### Gallium-doped crystals that contain tin: calculated change in volume per atom, substitution energy and distance to the site's neighbours

The values in the table below are the change in volume per atom, substitution energy and distance to the site's neighbours of 11 gallium-doped crystals that contain tin, calculated with MACE-MPA-0 using MACE.

```
crystal,crystal structure,defect,change in volume (%),substitution energy (eV),mean distance to neighbours (Å)
AgSn2,fluorite,"Ga-doped, cell of 24 atoms",-1.4,0.05,2.889
Si3Sn,R3m,"Ga-doped, +3% biaxial strain in the (0001) plane, cell of 28 atoms",0.1,-0.09,2.569
Si5Ge6Sn,Pm,"Ga-doped, cell of 24 atoms",0.8,0.04,2.455
Si4Ge3Sn,Cm,"Ga-doped, cell of 32 atoms",-1.4,-0.21,2.434
Si14GeSn,P-42m,"Ga-doped, cell of 32 atoms",0.8,0.29,2.420
Si7Sn,P-43m,"Ga-doped, cell of 32 atoms",-1.5,-0.39,2.388
Si2SnC3,Cm,"Ga-doped, cell of 24 atoms",1.1,0.94,2.070
Si4SnC5,P3m1,"Ga-doped, cell of 30 atoms",1.1,1.18,2.064
GeSn3O8,Immm,"Ga-doped, cell of 24 atoms",-2.5,0.78,2.025
HfGe2SnO8,I-4,"Ga-doped, cell of 48 atoms",0.2,0.48,1.886
HfSi2SnO8,I-4m2,"Ga-doped, cell of 36 atoms",1.5,4.39,1.820
```

Ga-doped HfSi2SnO8 comes out with the highest substitution energy in the table (4.39 eV), and Ga-doped Si7Sn with the lowest substitution energy (-0.39 eV). The substitution energy tends to move opposite to the distance to the site's neighbours, in the sense that crystals whose distance to the site's neighbours is larger mostly have a lower substitution energy. Ga-doped AgSn2 and Ga-doped Si7Sn go against the trend. With a distance to the site's neighbours of 2.889 Å, Ga-doped AgSn2 lies above Ga-doped Si7Sn at 2.388 Å, while its substitution energy is higher, at 0.05 eV against -0.39 eV. The 3 crystals that contain oxygen have a mean substitution energy of 1.88 eV, while the others average 0.23 eV.